## A survey of density, mean nearest-neighbour distance and minimum direct gap in crystals that contain oxygen

Listed below are 10 crystals that contain oxygen together with their density, mean nearest-neighbour distance and minimum direct gap, as calculated with PBE+U in SIESTA.

| crystal | density (g/cm³) | mean nearest-neighbour distance (Å) | minimum direct gap (eV) |
|---|---|---|---|
| SiCO4 (I-4) | 2.765 | 1.444 | 7.515 |
| Li2PdP2O7 (Imma) | 3.156 | 1.668 | 0.893 |
| MgTiO3 (R3c) | 3.738 | 1.939 | 3.595 |
| TaNbO5 (Cmcm) | 4.372 | 1.918 | 1.193 |
| CuScO2 (R-3m) | 4.448 | 1.932 | 2.645 |
| YCuO2 (R-3m) | 4.851 | 1.967 | 3.101 |
| WSO6 (P4mm) | 5.029 | 1.627 | 1.364 |
| VCdBiO6 (P-1) | 6.122 | 1.937 | 0.450 |
| ZrHfO4 (Cmmm) | 7.128 | 2.106 | 3.478 |
| YTaO4 (P-4m2) | 7.920 | 2.107 | 2.752 |

The density is highest for YTaO4 (7.920 g/cm³) and lowest for SiCO4 (2.765 g/cm³). As a rule, crystals with a larger mean nearest-neighbour distance also tend to have a higher density, though the tendency is not strict. One exception is MgTiO3: its mean nearest-neighbour distance of 1.939 Å is larger than that of WSO6 (1.627 Å), but its density, 3.738 g/cm³, is lower than the 5.029 g/cm³ of WSO6.